# Calculated mean nearest-neighbour distance and formation energy of crystals that contain thallium

Using the unnamed code with r2SCAN, I obtained mean nearest-neighbour distance and formation energy for 9 crystals that contain thallium. These are listed in the table.

| crystal | structure | mean nearest-neighbour distance (Å) | formation energy (eV/atom) |
|---|---|---|---|
| MnTlCuN2 | P-4m2 | 2.169 | 0.222 |
| Al2GaTlSb4 | P-4m2 | 2.701 | −0.153 |
| TlPd3 | I4/mmm | 2.826 | −0.255 |
| Tl6BiSb5 | P-4m2 | 2.910 | 0.104 |
| TlAgTe | P-6m2 | 3.042 | −0.236 |
| TlAgTe | Cmcm | 3.092 | −0.251 |
| Th3Tl5 | Cmcm | 3.166 | −0.259 |
| TlBiTe2 | R-3m | 3.234 | −0.356 |
| Cs4TlCl5 | I4 | 3.288 | −2.029 |

In most cases a higher formation energy goes along with a smaller mean nearest-neighbour distance. This does not hold for TlAgTe (P-6m2) and TlPd3. Although TlAgTe (P-6m2) has the higher formation energy (−0.236 eV/atom against −0.255 eV/atom), its mean nearest-neighbour distance of 3.042 Å is larger than that of TlPd3, 2.826 Å. I find the largest mean nearest-neighbour distance for Cs4TlCl5 (3.288 Å) and the smallest for MnTlCuN2 (2.169 Å).